A table of mean nearest-neighbour distance, Debye temperature and Poisson's ratio for crystals of space group Pm-3m

The following table gives 13 crystals of space group Pm-3m together with their mean nearest-neighbour distance, Debye temperature and Poisson's ratio, as obtained from PBEsol calculations run in VASP 6.6.1.

| crystal | mean nearest-neighbour distance (Å) | elastic Debye temperature (K) | Poisson's ratio |
|---|---|---|---|
| Y3AlC | 2.619 | 443.9 | 0.187 |
| KB6 | 1.875 | 991.6 | 0.202 |
| LuTi3N4 | 2.169 | 746.3 | 0.214 |
| Rb3BrO | 2.952 | 183.1 | 0.250 |
| K4HF3 | 2.678 | 329.0 | 0.256 |
| Sn4Te3Se | 3.101 | 224.0 | 0.258 |
| Ba4S3O | 3.090 | 262.5 | 0.265 |
| K4HBr3 | 3.223 | 189.9 | 0.267 |
| La3AlP | 2.981 | 253.0 | 0.268 |
| Sc3MnS4 | 2.564 | 483.9 | 0.273 |
| K4Br3Cl | 3.244 | 184.5 | 0.275 |
| Sr3CdF8 | 2.415 | 345.5 | 0.328 |
| MgNi3C | 2.043 | 474.7 | 0.350 |

- If you sort the table by Debye temperature, you will find that a higher Debye temperature generally means a smaller mean nearest-neighbour distance.
- Not every pair follows this pattern. Compare Sn4Te3Se and Rb3BrO: Sn4Te3Se has the higher Debye temperature, 224.0 K to 183.1 K, and still its mean nearest-neighbour distance, 3.101 Å, is larger than the 2.952 Å of Rb3BrO.
- K4Br3Cl stands out with the largest mean nearest-neighbour distance in the table (3.244 Å), while the smallest mean nearest-neighbour distance belongs to KB6 (1.875 Å).